## Table: minimum direct gap and electron affinity of films that contain oxygen

Calculated minimum direct gap and electron affinity for 11 films that contain oxygen are tabulated here. Method: optB86b-vdW, program: VASP. Structures were relaxed beforehand with r2SCAN.

| crystal | crystal structure | film | minimum direct gap (eV) | electron affinity (eV) |
|---|---|---|---|---|
| Ta2O5(001) | C2/c | 8.0 Å | 3.05 | 5.473 |
| BiVO4(001) | I4_1/a | 8.7 Å | 2.05 | 5.357 |
| WSnO4(110) | I4_1md | 9.5 Å | 2.04 | 4.394 |
| TiO2(001) | Pnma | 18.0 Å | 2.72 | 4.180 |
| TaInO4(001) | P2/c | 10.3 Å | 2.75 | 4.149 |
| Na3PN2O6(010) | Imm2 | 15.7 Å | 2.41 | 3.090 |
| SrWO4(001) | I4_1/a | 11.8 Å | 4.27 | 3.066 |
| Li2MgZrO4(100) | I-4m2 | 10.5 Å | 3.14 | 2.280 |
| BaO2(001) | I4/mmm | 6.8 Å | 2.63 | 1.960 |
| KClO3(010) | P2_1/m | 11.2 Å | 5.24 | 1.753 |
| CsO(010) | Immm | 12.7 Å | 0.73 | 1.691 |

The minimum direct gap is largest for KClO3(010) and smallest for CsO(010), at 5.24 eV and 0.73 eV. This table shows no consistent relation between the electron affinity and the minimum direct gap. Na3PN2O6(010) and SrWO4(001) have nearly the same electron affinity (3.090 eV and 3.066 eV), but their minimum direct gap differs clearly: 2.41 eV against 4.27 eV.